**A look at mean nearest-neighbour distance, minimum direct gap and energy above the bulk across sheets that contain sulfur**

This table lists mean nearest-neighbour distance, minimum direct gap and energy above the bulk for 13 sheets that contain sulfur, all calculated with rVV10 in the unnamed code.

| crystal | form | mean nearest-neighbour distance (Å) | minimum direct gap (eV) | energy above the bulk (J/m²) |
|---|---|---|---|---|
| PdS2 | 2 layers | 2.2027 | 1.2 | 0.507 |
| V2Pd3S8 | 2 layers | 2.2036 | 1.3 | 0.470 |
| Nb2S5 | 2 layers | 2.2790 | 0.9 | 0.300 |
| W2MoS6 | 3 layers | 2.4355 | 1.4 | 0.478 |
| Mo2SeS3 | 2 layers | 2.4544 | 1.1 | 0.482 |
| Ga4Se3S | 2 layers | 2.4558 | 1.3 | 0.314 |
| MoTeS | 2 layers | 2.5357 | 0.9 | 0.451 |
| ZrSnS4 | single layer | 2.5893 | 0.7 | 0.352 |
| WMoTe3S | single layer | 2.5976 | 1.1 | 0.461 |
| HfSn3S8 | 3 layers | 2.6016 | 0.7 | 0.378 |
| InGe2SbS5 | single layer | 2.6917 | 1.0 | 0.385 |
| Sn4Se7S | 2 layers | 2.7354 | 0.6 | 0.404 |
| Sb6Te4Se4S | 2 layers | 2.9479 | 0.4 | 0.421 |

W2MoS6 has the largest minimum direct gap here, 1.4 eV. At the other end is Sb6Te4Se4S, with 0.4 eV. Mean nearest-neighbour distance and minimum direct gap mostly pull in opposite directions in this table. One exception is W2MoS6 against PdS2: W2MoS6 has the larger mean nearest-neighbour distance (2.4355 Å versus 2.2027 Å), but its minimum direct gap is larger, 1.4 eV versus 1.2 eV. Ga4Se3S and Nb2S5 don't follow it either: Ga4Se3S has the larger mean nearest-neighbour distance, 2.4558 Å to 2.2790 Å for Nb2S5, but a minimum direct gap of 1.3 eV, which is larger than the 0.9 eV of Nb2S5. ZrSnS4 and WMoTe3S have nearly the same mean nearest-neighbour distance, 2.5893 Å and 2.5976 Å, but their minimum direct gap differs clearly: 0.7 eV against 1.1 eV. The 3 crystals that contain tin have a mean minimum direct gap of 0.7 eV, the rest 1.1 eV.